## Calculated band gaps of crystals of space group P-3m1

For this report I calculated the band gaps of 6 crystals of space group P-3m1 with PBE+D3, using GPAW 26.7.0, and the results are collected in the table. For the geometry of each crystal I used structures relaxed earlier with PBE. The column with the mean atomic mass only depends on the formula, so it is not a calculated result.

```
crystal,band gap (eV),mean atomic mass (u)
BaSrMg4Bi4,0.36,116
CaMg2Sb2,0.84,66
LiHgB2C2,0.00,42
LiAgB2C2,0.00,27
AlInCu2O4,0.61,42
In2Au3,0.00,164
```

I also checked whether the band gap depends on the mean atomic mass, but the values in the table show no clear link. Calculations of this kind say nothing about whether all of these crystals can be made, and a few of them have only been described on paper.